Films with (10-10) faces that contain arsenic: electron affinity, ionisation energy and band gap

Below are PBEsol values of electron affinity, ionisation energy and band gap for 7 films with (10-10) faces that contain arsenic, obtained with VASP.

| crystal | crystal structure | film | electron affinity (eV) | ionisation energy (eV) | band gap (eV) |
|---|---|---|---|---|---|
| GaAs(10-10) | wurtzite | 3.5 Å | 3.609 | 5.3 | 1.7 |
| Ga3As2P(10-10) | P6_3mc | 10.2 Å | 3.982 | 4.9 | 0.9 |
| AlGaInAs3(10-10) | – | 7 Å, As at the surface | 4.047 | 4.9 | 0.9 |
| Li6SbAs(10-10) | R-3m | 6.5 Å | 2.870 | 3.3 | 0.5 |
| NaSrAs(10-10) | P-62m | 13.5 Å | 2.317 | 2.8 | 0.5 |
| KSnAs(10-10) | – | 7 Å, As at the surface | 2.780 | 3.2 | 0.4 |
| Al2Ga2In2Sb3As3(10-10) | – | 7 Å, Sb at the surface | 3.916 | 4.1 | 0.1 |

Where the electron affinity is larger, the ionisation energy is usually higher too. An exception is Ga3As2P(10-10): its electron affinity is larger than that of GaAs(10-10) (3.982 eV against 3.609 eV), yet its ionisation energy is lower (4.9 eV against 5.3 eV). The electron affinity ranges from 2.317 eV for NaSrAs(10-10) to 4.047 eV for AlGaInAs3(10-10).